The distance to the site's neighbours and change in volume per atom shown for the following 14 strontium-doped crystals were obtained by calculation, with MACE-MPA-0 as the method and MACE 0.3.16 as the code.

| crystal | crystal structure | defect | mean distance to neighbours (Å) | change in volume (%) |
|---|---|---|---|---|
| BaTiO3 | Amm2 | Sr-doped, cell of 30 atoms | 2.84 | -1.514 |
| BaScGeH | P-6m2 | Sr-doped, cell of 32 atoms | 2.64 | -1.564 |
| K | bcc | Sr-doped, cell of 32 atoms | 4.53 | -1.277 |
| RbNaH2 | P4/mmm | Sr-doped, cell of 32 atoms | 2.51 | -2.262 |
| EuB6 | Pm-3m | Sr-doped, cell of 28 atoms | 3.07 | 0.590 |
| K3LiGe4 | Pnma | Sr-doped, cell of 32 atoms | 3.83 | -1.289 |
| Sc3Al2N5 | C2/m | Sr-doped, cell of 30 atoms | 2.40 | 4.003 |
| ThCu2Si2 | I4/mmm | Sr-doped, cell of 25 atoms | 3.20 | 0.746 |
| CaPd5 | P6/mmm | Sr-doped, +1.6% biaxial strain in the (0001) plane, cell of 36 atoms | 3.38 | 0.124 |
| Ba3ZrSn2O9 | P4/mmm | Sr-doped, cell of 30 atoms | 2.95 | -0.795 |
| KCrS2 | R-3m | Sr-doped, cell of 28 atoms | 3.02 | -1.066 |
| InSb | zinc blende | Sr-doped, cell of 32 atoms | 3.15 | 2.310 |
| BaSnO3 | cubic perovskite | Sr-doped, cell of 40 atoms | 2.92 | -0.644 |
| Th3Y | Cu3Au type | Sr-doped, cell of 32 atoms | 3.65 | 1.019 |

Among these crystals, Sr-doped K has the largest distance to the site's neighbours (4.53 Å) and Sr-doped Sc3Al2N5 the smallest (2.40 Å). The change in volume per atom does not follow the distance to the site's neighbours in any clear way across this set. Taking only the 3 crystals that contain potassium, the distance to the site's neighbours averages 3.79 Å. The remaining crystals average 2.97 Å.